# Point defects in crystals that contain germanium, calculated defect formation energy and maximum shift of a host atom

For 10 point defects in crystals that contain germanium, the defect formation energy and maximum shift of a host atom were calculated with PET-MAD-S 1.6 in UPET. The values are given below.

| crystal | crystal structure | defect | defect formation energy (eV) | max. shift of a host atom (Å) |
|---|---|---|---|---|
| Si2GeC | P3m1 | Ge-on-Si antisite (4-fold site), cell of 36 atoms | 0.557 | 0.064 |
| Ge | R-3m | H interstitial, +2% biaxial strain in the (111) plane, cell of 33 atoms | 0.953 | 0.419 |
| Ge7Sn | P3m1 | Ge vacancy (site 5 of 7), cell of 31 atoms | 2.586 | 0.403 |
| ZrHfGe2S2 | P4mm | S-on-Ge antisite, cell of 24 atoms | −0.107 | 0.059 |
| Si5Ge | P3m1 | F interstitial, cell of 25 atoms | −1.674 | 0.030 |
| Pt4Si3Ge | Pmc2_1 | Si vacancy (site 2 of 3), cell of 31 atoms | 1.279 | 0.112 |
| SiGe7 | C2/m | Ge vacancy (site 4 of 5), cell of 31 atoms | 2.794 | 0.380 |
| GeSn | zinc blende | Sn vacancy, cell of 31 atoms | 2.918 | 0.487 |
| SiGe4 | C2/m | Si-on-Ge antisite (site 3 of 4), cell of 30 atoms | 0.005 | 0.048 |
| Si7Ge | Cm | Ge-on-Si antisite (site 7 of 7), cell of 32 atoms | −0.131 | 0.038 |

The defect formation energy of the Sn vacancy in GeSn, 2.918 eV, is the highest defect formation energy in the table. At the other end stands the F interstitial in Si5Ge with −1.674 eV. A larger maximum shift of a host atom tends to go with a higher defect formation energy, though not in every case. Against the tendency, the defect formation energy of the H interstitial in Ge is lower than that of the Ge vacancy in SiGe7 (0.953 eV against 2.794 eV), although the H interstitial in Ge has the larger maximum shift of a host atom (0.419 Å against 0.380 Å).

The energies listed are for neutral defects, with the pure elements as the source and sink of the exchanged atoms.